## Calculated band gap, formation energy and mean nearest-neighbour distance for crystals that contain scandium

For 9 crystals that contain scandium, band gap, formation energy and mean nearest-neighbour distance were computed using LDA in SIESTA, and the results are collected below.

```
crystal     structure  band gap (eV)  formation energy (eV/atom)  mean nearest-neighbour distance (Å)
ScBiSb2Te6         Pm           0.41                      -0.420                               2.9457
Mg2ScTa          Pmm2           0.00                       0.258                               2.8526
Sc2ZrNbAg4       Pmm2           0.00                      -0.061                               2.8518
LiScAuSn        F-43m           0.00                      -0.594                               2.8302
Sc2GaInSe6         R3           0.23                      -1.076                               2.6073
Y2ScInN4         P2/m           0.64                      -1.821                               2.3138
Sc4GeC2           R3m           0.00                      -0.284                               2.2710
YScGaN3          P3m1           0.66                      -1.722                               2.2232
Sc2AlInN4        P3m1           1.96                      -1.603                               2.0094
```

The formation energy ranges from -1.821 eV/atom for Y2ScInN4 to 0.258 eV/atom for Mg2ScTa. The band gap mostly runs against the formation energy here, with some exceptions. Compare Sc2AlInN4 with Y2ScInN4. The formation energy of Sc2AlInN4 is -1.603 eV/atom, that of Y2ScInN4 -1.821 eV/atom, and yet the band gap of Sc2AlInN4 (1.96 eV) is larger than that of Y2ScInN4 (0.64 eV). The 3 crystals that contain nitrogen have a mean formation energy of -1.715 eV/atom. The others average -0.363 eV/atom.